# Point defects in crystals that contain carbon: outward shift of the neighbours, gap between filled and empty levels, defect formation energy and maximum shift of a host atom

Calculations with PBEsol in VASP 6.6.1 were carried out for 13 point defects in crystals that contain carbon. The table gives the resulting outward shift of the neighbours, gap between filled and empty levels, defect formation energy and maximum shift of a host atom.

```
crystal    crystal structure                                                                                defect  mean outward shift of neighbours (Å)  gap between filled and empty levels (eV)  defect formation energy (eV)  max. shift of a host atom (Å)
Si3SnC4                 P3m1                                     Sn-on-Si antisite (site 1 of 3), cell of 32 atoms                                 0.173                                       0.9                           2.5                          0.197
Si4SnC5                  R3m                                     Sn-on-Si antisite (site 3 of 4), cell of 40 atoms                                 0.176                                       0.8                           2.6                          0.207
SiC                      R3m                                            Si vacancy (site 1 of 5), cell of 39 atoms                                 0.261                                       0.5                           6.7                          0.322
TiSiC2                P6_3mc                                                          Ti vacancy, cell of 31 atoms                                 0.535                                       0.3                           4.1                          1.409
Al4C3                   R-3m   C vacancy (6-fold site), +1.5% biaxial strain in the (0001) plane, cell of 48 atoms                                 0.055                                       0.2                           2.4                          0.098
Si5SnC6                 P3m1                                      Si-on-C antisite (site 5 of 6), cell of 48 atoms                                 0.226                                       0.2                           3.7                          0.302
SiSnC2                  P3m1                                            C vacancy (next to 4 Si), cell of 31 atoms                                 0.052                                       0.1                           2.8                          0.199
SiPbC2                  P3m1                                      Si-on-C antisite (site 6 of 6), cell of 36 atoms                                 0.226                                       0.0                           1.0                          0.456
MgAl2C2                P-3m1                                                   Mg-on-Al antisite, cell of 30 atoms                                 0.102                                       0.0                           2.1                          0.109
CaH2CClO3               C2/m                                                          Cl vacancy, cell of 31 atoms                                 0.158                                       0.0                           3.6                          0.251
HfSiC2                  P3m1                                             C vacancy (site 4 of 6), cell of 35 atoms                                -0.068                                       0.0                           1.5                          0.078
GeSiC2                  P3m1                                            C vacancy (next to 4 Ge), cell of 31 atoms                                -0.027                                       0.0                           1.9                          0.057
SiC3                     R3m  C vacancy (next to 4 C), −0.75% biaxial strain in the (0001) plane, cell of 27 atoms                                 0.229                                       0.0                           4.8                          0.345
```

The outward shift of the neighbours ranges from -0.068 Å for the C vacancy in HfSiC2 to 0.535 Å for the Ti vacancy in TiSiC2. There is a general tendency for the maximum shift of a host atom to be larger in crystals whose outward shift of the neighbours is larger. Comparing the Si vacancy in SiC with the Si-on-C antisite in SiPbC2 gives a counterexample. The outward shift of the neighbours is larger for the Si vacancy in SiC (0.261 Å against 0.226 Å), while the maximum shift of a host atom is smaller (0.322 Å against 0.456 Å). Likewise, the Mg-on-Al antisite in MgAl2C2 does not follow the tendency when set beside the C vacancy in SiSnC2. Its outward shift of the neighbours is larger (0.102 Å against 0.052 Å for the C vacancy in SiSnC2), and yet its maximum shift of a host atom (0.109 Å) is smaller than that of the C vacancy in SiSnC2 (0.199 Å). All defects are taken as neutral. Their energies are given for exchange of atoms with the pure elements.